**Mean nearest-neighbour distance, linear thermal expansion coefficient at 300 K, product of resistivity and mean free path and Drude plasma energy of crystals that contain indium**

For 9 crystals that contain indium, the table gives the mean nearest-neighbour distance, linear thermal expansion coefficient at 300 K, product of resistivity and mean free path and Drude plasma energy as obtained from PBEsol calculations carried out with VASP.

| crystal | mean nearest-neighbour distance (Å) | linear thermal expansion at 300 K (×10⁻⁶/K) | resistivity × mean free path (×10⁻¹⁶ Ω m²) | Drude plasma energy (eV) |
|---|---|---|---|---|
| ScIn3 (Cu3Au type) | 3.1509 | 19.0 | 10.46 | 6.20 |
| Al3In (Cu3Au type) | 2.9763 | 26.7 | 5.55 | 11.95 |
| LuInCu2 (Heusler) | 2.7946 | 15.5 | 13.16 | 5.28 |
| InPd3 (I4/mmm) | 2.7721 | 12.0 | 11.23 | 5.67 |
| InRh (CsCl type) | 2.7629 | 11.3 | 12.13 | 4.97 |
| InAgAu (half-Heusler) | 2.7574 | 12.9 | 9.17 | 8.06 |
| Li2InPt (F-43m) | 2.7236 | 15.3 | 9.32 | 7.10 |
| GaInAs2 (R-3m) | 2.7026 | 19.4 | 8.37 | 7.50 |
| Sc3InN (Pm-3m) | 2.3930 | 8.4 | 19.90 | 2.96 |

The largest linear thermal expansion coefficient at 300 K in the table belongs to Al3In (26.7 ×10⁻⁶/K), the smallest to Sc3InN (8.4 ×10⁻⁶/K). The Drude plasma energy and the linear thermal expansion coefficient at 300 K go roughly hand in hand: a higher Drude plasma energy usually comes with a larger linear thermal expansion coefficient at 300 K. InAgAu and ScIn3 show that the rule can fail. The Drude plasma energy is higher for InAgAu (8.06 eV) than for ScIn3 (6.20 eV), whereas the linear thermal expansion coefficient at 300 K is smaller for InAgAu (12.9 ×10⁻⁶/K) than for ScIn3 (19.0 ×10⁻⁶/K).